In the table below, 8 niobium vacancies in crystals that contain niobium are listed together with their defect formation energy, outward shift of the neighbours and maximum shift of a host atom, which were calculated with MACE-MPA-0 using MACE 0.3.16.

| crystal | crystal structure | defect | defect formation energy (eV) | mean outward shift of neighbours (Å) | max. shift of a host atom (Å) |
|---|---|---|---|---|---|
| NbN | WC type | Nb vacancy, −0.8% biaxial strain in the (0001) plane, cell of 35 atoms | 0.259 | 0.07 | 0.10 |
| Nb2CO | R-3m | Nb vacancy, cell of 27 atoms | 1.024 | 0.09 | 0.18 |
| ZrNb2 | cubic Laves | Nb vacancy, cell of 23 atoms | 1.935 | −0.26 | 0.31 |
| NbCo3 | Cu3Au type | Nb vacancy, cell of 31 atoms | 2.837 | −0.06 | 0.06 |
| TaNbP2 | Imm2 | Nb vacancy, cell of 35 atoms | 3.050 | −0.05 | 0.08 |
| NbC | rock salt | Nb vacancy, cell of 53 atoms | 3.450 | 0.05 | 0.05 |
| Ta2NbC3 | Immm | Nb vacancy, cell of 29 atoms | 3.741 | 0.05 | 0.07 |
| TiNbAl2Ru4 | P4/mmm | Nb vacancy, cell of 31 atoms | 4.390 | −0.03 | 0.04 |

- The largest maximum shift of a host atom in the table is found for the Nb vacancy in ZrNb2 (0.31 Å), the smallest for the Nb vacancy in TiNbAl2Ru4 (0.04 Å).
- As a rule, the crystals with the higher defect formation energy are those with the smaller maximum shift of a host atom.
- An exception is found in the Nb vacancy in ZrNb2 and the Nb vacancy in NbN: the Nb vacancy in ZrNb2 has the higher defect formation energy of the two (1.935 eV against 0.259 eV), yet its maximum shift of a host atom is larger than that of the Nb vacancy in NbN (0.31 Å against 0.10 Å).

All defects were treated as neutral. Their energies are given for atoms exchanged with the pure elements.